For 8 crystals that contain yttrium I ran DD-RSH-CAM calculations in VASP 6.6.1. The table gives the resulting band gaps. Structural relaxation was done separately, with r2SCAN. I took the mean atomic mass from the formula, not from the calculations.

| crystal | structure | band gap (eV) | mean atomic mass (u) |
|---|---|---|---|
| Y2TaNbO8 | P2 | 6.257 | 48.3 |
| LaYAl2O6 | P4/mmm | 5.616 | 37.8 |
| YScV2O8 | I-4 | 5.330 | 30.3 |
| YCuO2 | P6_3/mmc | 5.026 | 46.1 |
| Y2C3N6 | C2/m | 4.478 | 27.1 |
| YScC3N6 | Cm | 4.042 | 23.1 |
| LaYSe3 | Pnma | 2.977 | 92.9 |
| Y2AlInN4 | P3m1 | 2.201 | 47.0 |

The band gap ranges from 2.201 eV for Y2AlInN4 to 6.257 eV for Y2TaNbO8. In this table the mean atomic mass does not follow the band gap in any clear way. Averaged over the 4 crystals that contain oxygen, the band gap is 5.557 eV. For the others it is 3.425 eV.